**Formation energies across a set of crystals of four elements**

For this exercise we calculated the formation energies of 8 crystals of four elements with PBE, using Quantum ESPRESSO 7.5, and collected the results in the table. Mind that the mean atomic mass was not calculated in the same sense as the other columns: it is fixed by the chemical formula.

| crystal | mean atomic mass (u) | formation energy (eV/atom) |
|---|---|---|
| Hg6TeSe4S (P3m1) | 139.92 | -0.160 |
| Al2GaBAs4 (Cm) | 54.27 | -0.055 |
| AlGa2BiP4 (Pm) | 62.41 | -0.200 |
| Na2CrInO4 (C2/m) | 34.60 | -1.724 |
| Mg2Zn2TeS3 (Pmm2) | 50.39 | -0.957 |
| Al2In2Sb3As (Pmm2) | 90.48 | -0.178 |
| YSc2InN4 (Pmm2) | 43.71 | -1.266 |
| AlGa2InSb4 (Pm) | 96.04 | -0.141 |

The formation energy ranges from -1.724 eV/atom for Na2CrInO4 to -0.055 eV/atom for Al2GaBAs4. In most cases, the crystal with the higher formation energy also has the higher mean atomic mass. A counterexample is found in Al2GaBAs4 and Hg6TeSe4S: -0.055 eV/atom against -0.160 eV/atom in formation energy, so Al2GaBAs4 has the higher formation energy, but 54.27 u against 139.92 u in mean atomic mass, so its mean atomic mass is lower. The 4 crystals that contain aluminium have a mean formation energy of -0.143 eV/atom, the others one of -1.027 eV/atom.